**Crystals that contain aluminium: band gap, minimum optical phonon frequency and maximum zone-centre phonon frequency without LO shift**

The table lists 8 crystals that contain aluminium. For each crystal it gives the band gap, minimum optical phonon frequency and maximum zone-centre phonon frequency without LO shift. All values were calculated with revPBE+D3(BJ) in VASP 6.6.1.

```
crystal   structure  band gap (eV)  min. optical phonon at Γ (cm⁻¹)  max. phonon at Γ, no LO shift (cm⁻¹)
AlP        wurtzite          1.975                             94.9                                451.35
NaAlSeS         R3m          1.128                             37.8                                599.23
Al3Sb2As       Imm2          1.054                             60.4                                358.03
Al2TeSe         R3m          0.906                             55.3                                456.93
AlInSbP        Pmm2          0.375                             59.3                                387.00
AlCuSeS         R3m          0.365                             48.5                                537.19
AlAgSeS         R3m          0.000                             33.0                                542.77
AlInBiP        Pmm2          0.000                             15.7                                372.16
```

The minimum optical phonon frequency mostly grows with the band gap. A few crystals may break this pattern. NaAlSeS and AlInSbP go against this tendency. NaAlSeS has the larger band gap, 1.128 eV against 0.375 eV. Yet its minimum optical phonon frequency is lower, 37.8 cm⁻¹ against 59.3 cm⁻¹.